### Crystals of two elements: volume per atom and density

Set: 17 crystals of two elements. Quantities: volume per atom and density. Source: PBEsol calculations in VASP.

| crystal | structure | volume per atom (Å³) | density (g/cm³) |
|---|---|---|---|
| SrCa3 | Cu3Au type | 43.2 | 1.996 |
| La3In | P6_3/mmc | 30.8 | 7.163 |
| GdIn | CsCl type | 26.2 | 8.606 |
| SnSe | Pnma | 25.7 | 6.389 |
| Ag6Mo | Fm-3m | 18.6 | 9.489 |
| ScCu | Cmcm | 17.1 | 5.271 |
| TiAl2 | I4_1/amd | 15.6 | 3.623 |
| GdFe2 | cubic Laves | 15.1 | 9.872 |
| Al4Ni3 | C2/m | 14.0 | 4.806 |
| Cu3Au | P-6m2 | 13.2 | 12.222 |
| Ni2Rh7 | P-31m | 12.9 | 11.972 |
| V3Si | P6_3/mmc | 12.8 | 5.861 |
| Ni2Pd | P-3m1 | 12.0 | 10.327 |
| Mn2Ga | I4/mmm | 11.3 | 8.805 |
| V3B4 | Immm | 8.3 | 5.572 |
| CO2 | I-42d | 7.6 | 3.188 |
| Be2C | antifluorite | 6.7 | 2.482 |

- Of all entries, SrCa3 shows the largest volume per atom, 43.2 Å³. At the other end is Be2C, with 6.7 Å³.
- Sorting by volume per atom does not sort the density in any clear way.
- Density depends on mass and volume per atom only. It equals the mean atomic mass over the volume per atom. In u and Å³, a factor of 1.6605 gives g/cm³.
- Ni2Rh7 and V3Si have nearly the same volume per atom, 12.9 Å³ and 12.8 Å³. Their density differs clearly: 11.972 g/cm³ against 5.861 g/cm³.